### Table of crystals of space group Fm-3m that contain bromine with their effective electron mass, lattice parameter a and minimum direct gap

Calculations with PBEsol, run in VASP 6.6.1, provide the effective electron mass, lattice parameter a and minimum direct gap of the 8 crystals of space group Fm-3m that contain bromine in the table below.

| crystal | electron mass (mₑ) | a (Å) | minimum direct gap (eV) |
|---|---|---|---|
| Cs2RbAsBr6 | 0.5 | 11.59 | 2.85 |
| Cs2NaBiBr6 | 0.4 | 11.37 | 3.20 |
| Cs2LiBiBr6 | 0.5 | 11.05 | 3.24 |
| Cs2SnBr6 | 0.3 | 10.81 | 1.27 |
| Rb2SnBr6 | 0.3 | 10.63 | 1.12 |
| Cs2PdBr6 | 0.5 | 10.57 | 0.64 |
| K2SnBr6 | 0.3 | 10.53 | 1.04 |
| K2PtBr6 | 0.4 | 10.25 | 1.00 |

Of all entries, Cs2RbAsBr6 has the largest lattice parameter a, at 11.59 Å, and K2PtBr6 the smallest lattice parameter a, at 10.25 Å. When we move to crystals whose lattice parameter a is larger, the minimum direct gap mostly becomes larger too. Cs2RbAsBr6 runs against this tendency: its lattice parameter a is larger than that of Cs2LiBiBr6 (11.59 Å against 11.05 Å), yet its minimum direct gap is smaller (2.85 eV against 3.24 eV).